The table lists the mean nearest-neighbour distance and minimum optical phonon frequency of 11 crystals that contain silicon. All values were calculated with r2SCAN in VASP.

```
crystal     structure  mean nearest-neighbour distance (Å)  min. optical phonon at Γ (cm⁻¹)
SiCO4           F-43m                               1.4019                          -222.04
LaSi2          P4_132                               2.6391                            44.58
CdSiAsP    I2_12_12_1                               2.3675                            58.89
NbSiBi         P4/nmm                               2.7437                            81.68
Si7Sn           P-43m                               2.3986                           106.09
Si7C             Pmm2                               2.1370                           139.43
Sr2SiO4        I4/mmm                               2.0309                           149.74
FeNi2Si       Heusler                               2.4293                           162.54
CoNiSi4        P4/mmm                               2.3000                           192.43
VSi2             Fddd                               2.4544                           208.09
RuMoSi   half-Heusler                               2.5045                           224.81
```

In minimum optical phonon frequency, RuMoSi leads the table with 224.81 cm⁻¹. SiCO4 comes last with -222.04 cm⁻¹. The table shows no clear relation between the minimum optical phonon frequency and the mean nearest-neighbour distance. The phonon table lists imaginary frequencies as negative numbers. Any such value means the structure is not stable in this arrangement.